The following table contains calculated degree of spin polarisation near the Fermi level and density for 13 crystals that contain vanadium. The calculations were done with PBE+D3(BJ) in VASP 6.6.1.

```
crystal            degree of spin polarisation (%)  density (g/cm³)
HfTaVTe6 (P3m1)                               32.7             8.41
VAlS4 (P-6m2)                                 35.3             3.37
VPtS4 (P2/m)                                  75.5             5.97
VInSe4 (P2/m)                                 27.5             6.05
TiVSe2S2 (P2/m)                               25.9             4.87
VPd2Te4Se2 (P3m1)                             49.1             7.60
VPt2S6 (C2/m)                                 74.9             6.72
VPt2Se6 (P-3m1)                               66.3             8.43
VSbAs2Br2 (P-6m2)                             24.8             5.48
VSnSe4 (P3m1)                                 70.2             5.94
HfVSe4 (P-3m1)                                61.8             7.01
VBiSe4 (P3m1)                                 42.0             6.85
VInTe4 (P-6m2)                                11.4             6.96
```

For these crystals, knowing the degree of spin polarisation near the Fermi level says little about the density.